This table covers 8 crystals that contain sulfur. Their formation energy, shear modulus and minimum optical phonon frequency were calculated in UPET 0.3.1 at the PET-OMAD-S level.

```
crystal	formation energy (eV/atom)	shear modulus (GPa)	min. optical phonon at Γ (cm⁻¹)
Cd4HgS5 (P6_3mc)	-0.544	15.93	14.0
LiAlS2 (R3m)	-1.145	19.66	89.9
Zn6TeS5 (Cm)	-0.719	30.51	44.2
MgHgS2 (Cm)	-0.801	15.04	22.1
SiGe3S8 (R-3m)	-0.377	43.23	95.4
Li2CuPS4 (I-4)	-0.753	18.02	83.2
Zn2Cd2Te3S (Cm)	-0.432	18.41	31.3
MgZn4S5 (R3m)	-0.938	28.46	41.9
```

Of all entries, SiGe3S8 has the highest shear modulus, at 43.23 GPa, and MgHgS2 the lowest, at 15.04 GPa. Broadly, a higher shear modulus goes with a higher minimum optical phonon frequency in this set. Despite a shear modulus of 30.51 GPa, higher than the 19.66 GPa of LiAlS2, Zn6TeS5 has a minimum optical phonon frequency of 44.2 cm⁻¹, which is lower than the 89.9 cm⁻¹ of LiAlS2. A further case is MgZn4S5 against Li2CuPS4. With 28.46 GPa, MgZn4S5 has the higher shear modulus (against 18.02 GPa), but its minimum optical phonon frequency is lower, at 41.9 cm⁻¹ compared with 83.2 cm⁻¹.